### The band gap and ionisation energy of films with (111) faces that contain tin

For 6 films with (111) faces that contain tin, the band gap and ionisation energy were calculated with r2SCAN using GPAW 26.7.0 and are given below.

| crystal | crystal structure | film | band gap (eV) | ionisation energy (eV) |
|---|---|---|---|---|
| Sn(111) | diamond | 11.3 Å, H-capped | 0.33 | 4.69 |
| Cs2SnI6(111) | Fm-3m | 20.0 Å | 0.61 | 5.91 |
| Rb2SnBr6(111) | Fm-3m | 12.3 Å | 1.93 | 6.65 |
| Cs2SnBr6(111) | Fm-3m | 6.2 Å | 2.26 | 6.59 |
| Cs2SnCl6(111) | Fm-3m | 17.9 Å | 3.30 | 7.12 |
| Rb2SnCl6(111) | Fm-3m | 5.8 Å | 3.46 | 7.25 |

In most cases, the ionisation energy is higher where the band gap is larger. Cs2SnBr6(111) departs from this trend: its band gap of 2.26 eV exceeds the 1.93 eV of Rb2SnBr6(111), yet its ionisation energy of 6.59 eV is lower than the 6.65 eV of Rb2SnBr6(111). The band gap spans from 0.33 eV for Sn(111) to 3.46 eV for Rb2SnCl6(111).